The table below lists the minimum direct gap, bulk modulus and Young's modulus of 10 crystals that contain calcium, as calculated with PBE in the unnamed code.

```
crystal,minimum direct gap (eV),bulk modulus (GPa),Young's modulus (GPa)
Ca2TaAlO6 (P4/mmm),2.38,175.8,256
Ca2ZrTiO6 (P4/mmm),2.50,164.6,231
CaBe3O4 (I-42m),4.96,145.6,150
CaZn3O4 (Pm),1.31,108.4,84
Ca3Mg3N4 (P2/m),0.42,75.5,102
Ca6GaN5 (P6_3/mcm),0.93,71.1,75
SrCaNCl (R3m),2.15,52.3,80
CaLiAs (P-62m),1.26,44.6,86
Ca4BiSbO (I4mm),1.17,42.6,72
Ca2YInTe5 (P2_1),0.91,30.9,34
```

As a rule, though not always, the crystals whose bulk modulus is higher are also those whose minimum direct gap is larger. Not every pair fits, however. For Ca3Mg3N4 and CaLiAs the bulk modulus is 75.5 GPa and 44.6 GPa, and the minimum direct gap is 0.42 eV and 1.26 eV, so the higher bulk modulus here goes with the smaller minimum direct gap. No crystal in the table exceeds CaBe3O4 in minimum direct gap, which reaches 4.96 eV there, and none falls below Ca3Mg3N4, at 0.42 eV. The 5 crystals that contain oxygen have a mean minimum direct gap of 2.46 eV, the others one of 1.13 eV.

Calculations of this kind do not show whether all of these crystals can actually be made, and some of them exist only on paper.